### Calculated Poisson's ratio and density of crystals of space group Cmmm

The table lists the Poisson's ratio and density of 10 crystals of space group Cmmm. All values were calculated with SevenNet-0 in SevenNet 0.13.0.

| crystal | Poisson's ratio | density (g/cm³) |
|---|---|---|
| BaSrHf2O6 | 0.2510 | 7.78 |
| TiSiO4 | 0.2609 | 4.15 |
| CdSn2Pb3Te6 | 0.2892 | 7.16 |
| La3TiAl2O9 | 0.3123 | 6.35 |
| YTaO4 | 0.3301 | 6.75 |
| ThWB4 | 0.3313 | 11.10 |
| Ta2IrRuO8 | 0.3710 | 9.44 |
| Zn2CdCo6Si3 | 0.3712 | 7.83 |
| Nb2IrRuO8 | 0.3715 | 7.23 |
| Ni3PdSi8 | 0.4543 | 4.99 |

The table shows no clear relation between the Poisson's ratio and the density. With 0.3301 and 0.3313, the Poisson's ratio of YTaO4 and ThWB4 is nearly the same. The density of YTaO4 is 6.75 g/cm³, that of ThWB4 is 11.10 g/cm³.